# Calculated electron affinity and ionisation energy for sheets that contain oxygen

The table below lists electron affinity and ionisation energy for 13 sheets that contain oxygen, all calculated with rev-vdW-DF2 in VASP 6.6.1.

```
crystal          form  electron affinity (eV)  ionisation energy (eV)
GeSnO2   single layer                     4.0                    5.82
MnH2O2       3 layers                     2.0                    2.12
Hg2MoO4  single layer                     5.0                    7.25
PtO2         2 layers                     5.8                    7.20
SbAsO4   single layer                     3.5                    6.92
B2O3         3 layers                     2.6                    7.33
WCl2O2   single layer                     6.2                    8.14
AlHO2        5 layers                     1.6                    5.77
GeSn3O4  single layer                     2.9                    5.58
MgH2O2       2 layers                     1.5                    4.61
WO2          2 layers                     5.3                    6.49
ZnPtO2   single layer                     5.2                    5.86
MgSn2O3  single layer                     2.9                    4.97
```

On the whole, crystals with a higher ionisation energy also have a larger electron affinity, though not every pair follows this. Compare B2O3 with ZnPtO2: ionisation energy is 7.33 eV and 5.86 eV, electron affinity is 2.6 eV and 5.2 eV. So B2O3 has the higher ionisation energy but the smaller electron affinity. A close match in ionisation energy doesn't mean a close electron affinity. Compare GeSnO2 (5.82 eV, 4.0 eV) with AlHO2 (5.77 eV, 1.6 eV).